Using GPAW 26.7.0 with HSE06@PBE, we calculated the band gaps of 9 crystals of space group P3m1, and the results are collected in the table. Geometries come from an earlier relaxation with PBE. Mean atomic mass is not a calculated result but follows from the chemical formula.

| crystal | band gap (eV) | mean atomic mass (u) |
|---|---|---|
| RbKGeF6 | 8.1 | 34.6 |
| AlGaB2N4 | 4.9 | 21.8 |
| MgZn7S8 | 3.3 | 46.2 |
| Cs3SbAsCl9 | 3.3 | 65.3 |
| Cs3SbAsBr9 | 2.7 | 93.9 |
| Al3InP4 | 2.2 | 40.0 |
| Cs3SbAsI9 | 2.1 | 124.1 |
| Zn3CdSe2S2 | 1.6 | 66.3 |
| Al4Ga2Sb4AsP | 0.7 | 70.0 |

Crystals with a higher mean atomic mass mostly have a smaller band gap, though there are exceptions. For Cs3SbAsCl9 (mean atomic mass 65.3 u, band gap 3.3 eV) and Al3InP4 (mean atomic mass 40.0 u, band gap 2.2 eV), the tendency fails: the higher mean atomic mass belongs to Cs3SbAsCl9, yet its band gap is larger. Values of band gap range from 0.7 eV for Al4Ga2Sb4AsP up to 8.1 eV for RbKGeF6. Along the series Cs3SbAsCl9 3.3 eV, Cs3SbAsBr9 2.7 eV, Cs3SbAsI9 2.1 eV, only one element changes, moving down its group, and the band gap falls at each step.